## Calculated Debye temperature, Poisson's ratio, maximum zone-centre phonon frequency without LO shift and shear modulus of crystals of space group Pm that contain nitrogen

This table gives calculated values of the Debye temperature, Poisson's ratio, maximum zone-centre phonon frequency without LO shift and shear modulus for 8 crystals of space group Pm that contain nitrogen, with every calculation done in SevenNet at the SevenNet-l3i5 level.

| crystal | elastic Debye temperature (K) | Poisson's ratio | max. phonon at Γ, no LO shift (cm⁻¹) | shear modulus (GPa) |
|---|---|---|---|---|
| HfSi5N8 | 551.66 | 0.36 | 1048.5 | 61.03 |
| Ta3Al3N8 | 355.68 | 0.33 | 895.8 | 41.53 |
| Nb3Al3N8 | 448.15 | 0.34 | 877.7 | 42.04 |
| V3Al3N8 | 495.32 | 0.34 | 855.7 | 38.99 |
| Mg3Zn3W2N8 | 378.61 | 0.34 | 834.7 | 42.38 |
| AlGaSb2N4 | 341.41 | 0.30 | 720.3 | 35.19 |
| V2W3C2N3 | 556.31 | 0.31 | 716.0 | 155.26 |
| Hf4V2C3N3 | 509.95 | 0.27 | 713.5 | 131.35 |

- The two ends of the range of maximum zone-centre phonon frequency without LO shift are HfSi5N8, with the highest maximum zone-centre phonon frequency without LO shift of 1048.5 cm⁻¹, and Hf4V2C3N3, with the lowest maximum zone-centre phonon frequency without LO shift of 713.5 cm⁻¹.
- The maximum zone-centre phonon frequency without LO shift and the Poisson's ratio appear to be linked, since a higher maximum zone-centre phonon frequency without LO shift generally comes with a higher Poisson's ratio in this set.
- When Ta3Al3N8 and V3Al3N8 are compared, the tendency is reversed: Ta3Al3N8 has the higher maximum zone-centre phonon frequency without LO shift, 895.8 cm⁻¹ against 855.7 cm⁻¹, yet its Poisson's ratio is lower, 0.33 against 0.34.
- A mean maximum zone-centre phonon frequency without LO shift of 761.7 cm⁻¹ is found for the 3 crystals that contain vanadium, against 875.4 cm⁻¹ for all the others.